**Crystals of four elements: density and minimum direct gap**

Calculated with WC in SIESTA: density and minimum direct gap for 8 crystals of four elements. The mean atomic mass column comes from the formula, not from the calculations.

```
crystal    structure  density (g/cm³)  minimum direct gap (eV)  mean atomic mass (u)
Zr2TiSiO8        I-4             5.21                    3.374                  32.2
YAl2InO6          Cm             5.19                    2.503                  35.4
NaTi2BiO6     P4/mmm             6.06                    2.286                  42.4
Sr2HfPbO6       I4/m             7.71                    2.059                  65.7
SrCuSeF       P4/nmm             5.77                    1.410                  62.3
AlInAsP         Pmm2             4.23                    1.098                  61.9
GaInCu2O4      P-3m1             6.25                    0.894                  47.0
AlIn2SbP2       Imm2             4.53                    0.312                  73.4
```

On the whole, minimum direct gap runs against mean atomic mass: the higher the mean atomic mass, the smaller the minimum direct gap, with exceptions. One exception: the mean atomic mass of Sr2HfPbO6 is higher than that of GaInCu2O4, 65.7 u against 47.0 u, yet its minimum direct gap, 2.059 eV, is larger than 0.894 eV. Minimum direct gap spans from 0.312 eV for AlIn2SbP2 to 3.374 eV for Zr2TiSiO8. The 5 crystals that contain oxygen have a mean minimum direct gap of 2.223 eV, the rest 0.940 eV.